Listed are 7 crystals that contain iron. For each, product of resistivity and mean free path, mean nearest-neighbour distance and Drude plasma energy were calculated with PBE, using VASP.

```
crystal  structure  resistivity × mean free path (×10⁻¹⁶ Ω m²)  mean nearest-neighbour distance (Å)  Drude plasma energy (eV)
FeNiPt2     P4/mmm                                       8.502                                 2.67                       5.9
Fe2CoNi       Pmm2                                       7.881                                 2.49                       5.6
FeCo3        P-3m1                                       6.602                                 2.47                       5.6
Zn2FeSi    Heusler                                       9.668                                 2.62                       5.5
Fe2NiCu       P3m1                                       8.566                                 2.51                       5.5
FeCoPt2      I-4m2                                       9.402                                 2.68                       5.0
AlFe2B2       Cmmm                                      14.893                                 2.01                       3.7
```

The values of Drude plasma energy give no clear indication of mean nearest-neighbour distance here.